11 crystals that contain scandium, volume per atom, formation energy, band gap and density. All values calculated with PBE in VASP 6.6.1.

| crystal | volume per atom (Å³) | formation energy (eV/atom) | band gap (eV) | density (g/cm³) |
|---|---|---|---|---|
| ScPO4 (I-4) | 22.1 | −2.86 | 5.14 | 1.753 |
| KScPb2O6 (Amm2) | 16.0 | −1.43 | 0.00 | 6.160 |
| ScPb2BiO6 (P4/mmm) | 14.8 | −1.54 | 0.00 | 8.602 |
| BaSc2SnO6 (R3) | 13.8 | −2.79 | 2.89 | 5.327 |
| ScGaN2 (Pmc2_1) | 13.1 | −1.01 | 2.38 | 4.513 |
| ScNb2AlO8 (Cm) | 13.0 | −2.97 | 3.29 | 4.093 |
| ScCd2SbO6 (Fm-3m) | 13.0 | −1.60 | 0.00 | 6.221 |
| Sc2GaInO6 (R32) | 11.9 | −2.55 | 3.07 | 5.182 |
| Sc2TiGeO7 (Cmc2_1) | 11.2 | −2.73 | 3.07 | 4.327 |
| Sc3GaN4 (Imma) | 11.2 | −1.39 | 0.36 | 4.838 |
| ScTiN2 (P4/mmm) | 10.5 | −1.81 | 0.00 | 4.769 |

- The data show no clear dependence of density on volume per atom.
- The relation used: density = 1.6605 × (mean atomic mass in u) / (volume per atom in Å³), in g/cm³.
- The mean volume per atom is 14.5 Å³ among the 8 crystals that contain oxygen and 11.6 Å³ among the others.